This entry records density of states near the Fermi level and substitution energy of 10 vanadium-doped crystals. The values were calculated with PBEsol, using Quantum ESPRESSO 7.5.

| crystal | crystal structure | defect | DOS within 0.4 eV of the Fermi level (states/eV per atom) | substitution energy (eV) |
|---|---|---|---|---|
| TaRu3 | Cu3Au type | V-doped, cell of 32 atoms | 1.077 | 0.488 |
| Ti4Nb3Al9 | P4/mmm | V-doped, cell of 32 atoms | 0.629 | 0.464 |
| Co3Mo | P6_3/mmc | V-doped, cell of 24 atoms | 0.897 | -0.473 |
| HfTiSi2 | R-3m | V-doped, cell of 32 atoms | 0.321 | 0.981 |
| WN | P6_3mc | V-doped, cell of 32 atoms | 0.419 | -1.892 |
| NbWS4 | – | V-doped, sheet, cell of 36 atoms | 0.439 | 0.556 |
| Re4As6S3 | R3m | V-doped, cell of 26 atoms | 0.297 | -0.101 |
| ZrTi5 | P-6m2 | V-doped, cell of 24 atoms | 1.263 | 0.440 |
| TaNbCr4 | F-43m | V-doped, cell of 24 atoms | 0.998 | 0.598 |
| ZrHfTiN3 | P3m1 | V-doped, +3% biaxial strain in the (0001) plane, cell of 24 atoms | 0.384 | 1.672 |

In density of states near the Fermi level, the table spanned 0.297 states/eV per atom (V-doped Re4As6S3) to 1.263 states/eV per atom (V-doped ZrTi5). Across these crystals, the density of states near the Fermi level showed no clear dependence on the substitution energy.

Only neutral defects were considered. Their energies assume exchange of atoms with the pure elements.